## Results for silver-doped crystals: maximum gap near the Fermi level, distance to the site's neighbours and substitution energy

The table below lists the maximum gap near the Fermi level, distance to the site's neighbours and substitution energy of 6 silver-doped crystals. All values were calculated with r2SCAN+D3(BJ) in the unnamed plane-wave code.

| crystal | crystal structure | defect | max. gap near the Fermi level (eV) | mean distance to neighbours (Å) | substitution energy (eV) |
|---|---|---|---|---|---|
| Al2O3 | R-3c | Ag-doped, cell of 70 atoms | 4.732 | 2.097 | 10.08 |
| GaN | zinc blende | Ag-doped, cell of 32 atoms | 1.308 | 2.170 | 6.09 |
| Mg3Zn5O8 | Cm | Ag-doped, cell of 32 atoms | 1.382 | 2.199 | 4.29 |
| MgGeP2 | I-42d | Ag-doped, cell of 40 atoms | 1.203 | 2.482 | 2.27 |
| In2S3 | R-3c | Ag-doped, cell of 40 atoms | 0.524 | 2.594 | 3.16 |
| Cd3Cu2Sn3O8 | C2 | Ag-doped, cell of 32 atoms | 0.412 | 2.756 | 1.19 |

As a rule, where the distance to the site's neighbours is larger, the substitution energy is lower. The tendency does not hold for Ag-doped In2S3 compared with Ag-doped MgGeP2. With 2.594 Å its distance to the site's neighbours is larger than the 2.482 Å of Ag-doped MgGeP2, while its substitution energy of 3.16 eV is higher than 2.27 eV. In the substitution energy column, the top value is found for Ag-doped Al2O3 and the bottom value for Ag-doped Cd3Cu2Sn3O8, 10.08 eV and 1.19 eV respectively. All defects considered here are neutral. Their energies refer to atoms exchanged with the pure elements.